The distance to the site's neighbours, change in volume per atom and maximum gap near the Fermi level given here for 10 point defects in crystals that contain tin came from HISS calculations run in the unnamed plane-wave code.

| crystal | crystal structure | defect | mean distance to neighbours (Å) | change in volume (%) | max. gap near the Fermi level (eV) |
|---|---|---|---|---|---|
| CdAg2SnSe2S2 | Fmm2 | O-doped, cell of 32 atoms | 2.2673 | -2.458 | 1.268 |
| ZnCuAgSnTe4 | I-4 | Ti-doped, cell of 32 atoms | 2.6220 | -1.006 | 1.148 |
| SnPb3Se4 | Pmn2_1 | Ge-doped, cell of 32 atoms | 3.0108 | -0.599 | 0.300 |
| Cu2ZnSnSe4 | I-42m | Nb-doped, cell of 40 atoms | 2.4766 | -0.316 | 1.461 |
| CdSnAs2 | I-42d | In-doped, cell of 32 atoms | 2.6140 | -0.036 | 0.645 |
| ZnSnAs2 | I-42d | Pb-doped, cell of 32 atoms | 2.6665 | 0.590 | 0.949 |
| Cu2ZnSnS4 | I-4 | Te-doped, cell of 32 atoms | 2.5461 | 1.129 | 1.277 |
| Zn2Sn2SbAs3 | C2 | Cd-doped, cell of 32 atoms | 2.6497 | 1.343 | 0.824 |
| CdSiSnO5 | C2/c | Ga-doped, cell of 32 atoms | 1.8151 | 1.818 | 2.774 |
| SrSnO3 | Imma | 16.7% S | 2.4609 | 12.099 | 3.010 |

In most pairs of crystals, the one with the larger maximum gap near the Fermi level had the smaller distance to the site's neighbours. An example that did not follow was Nb-doped Cu2ZnSnSe4 against O-doped CdAg2SnSe2S2. The maximum gap near the Fermi level was 1.461 eV for Nb-doped Cu2ZnSnSe4 and 1.268 eV for O-doped CdAg2SnSe2S2, yet the distance to the site's neighbours of Nb-doped Cu2ZnSnSe4 (2.4766 Å) was larger than that of O-doped CdAg2SnSe2S2 (2.2673 Å). Of all entries, SrSnO3 with 16.7% S had the largest maximum gap near the Fermi level, at 3.010 eV, and Ge-doped SnPb3Se4 the smallest, at 0.300 eV.